## Crystals of space group P2: net spin moment per atom, lattice parameter b, lattice parameter c and density

Listed: 8 crystals of space group P2, with their net spin moment per atom, lattice parameter b, lattice parameter c and density from PBEsol calculations in SIESTA.

```
crystal     net moment per atom (μB)   b (Å)   c (Å)  density (g/cm³)
HfTiV2O8                       0.167  5.3980  5.4993             5.43
HfTiVMoO8                      0.223  5.4698  5.5750             5.72
HfTiMo2O8                      0.307  5.5517  5.6211             6.01
Hf2TiVO8                       0.083  5.4692  5.6738             6.51
LaTiTaNbO8                     0.082  5.6867  5.2227             6.57
Hf2TiNbO8                      0.054  5.5607  5.7805             6.62
Hf2TiMoO8                      0.165  5.5568  5.7361             6.74
Hf2TiTaO8                      0.064  5.5685  5.7801             7.54
```

The highest density belongs to Hf2TiTaO8, at 7.54 g/cm³. The lowest belongs to HfTiV2O8, at 5.43 g/cm³. The density tends to be higher where the lattice parameter b is larger. LaTiTaNbO8 and Hf2TiMoO8 go against this. LaTiTaNbO8 has the larger lattice parameter b (5.6867 Å against 5.5568 Å), yet its density is lower: 6.57 g/cm³ against 6.74 g/cm³. Down the group, the density rises throughout: Hf2TiVO8 6.51 g/cm³, Hf2TiNbO8 6.62 g/cm³, Hf2TiTaO8 7.54 g/cm³.